# Results for crystals of three elements: density and volume per atom

Entries: 11 crystals of three elements. Columns: density and volume per atom, as calculated with PW91 in VASP. Mean atomic mass comes from the formula alone, not from the calculations.

```
crystal	density (g/cm³)	volume per atom (Å³)	mean atomic mass (u)
Si3Ge9Sn4 (P3m1)	4.785	26.3	75.80
LuTaO4 (P-4m2)	10.317	11.3	69.99
LiRhO2 (R-3m)	6.082	9.7	35.46
SiTeS (I2_12_12_1)	3.532	29.4	62.58
ZrPdSn (half-Heusler)	8.034	21.8	105.45
TiTaMo10 (I4/mmm)	10.256	16.0	99.03
MnCr2O4 (spinel)	4.815	11.0	31.85
Co2SiGe (P2_1)	7.744	11.7	54.65
ZnPtF6 (R-3)	5.860	13.3	46.81
KTl2Bi (Heusler)	8.024	34.0	164.21
PtIr5W6 (Pmm2)	20.392	15.3	188.27
```

The volume per atom is largest for KTl2Bi and smallest for LiRhO2, at 34.0 Å³ and 9.7 Å³. As a rule, though not without exceptions, a crystal with a higher mean atomic mass also has a larger volume per atom.

PtIr5W6 and SiTeS run against this: PtIr5W6 has the higher mean atomic mass (188.27 u against 62.58 u), yet its volume per atom is smaller, 15.3 Å³ against 29.4 Å³. The 3 crystals that contain oxygen have a mean volume per atom of 10.7 Å³. The others average 21.0 Å³.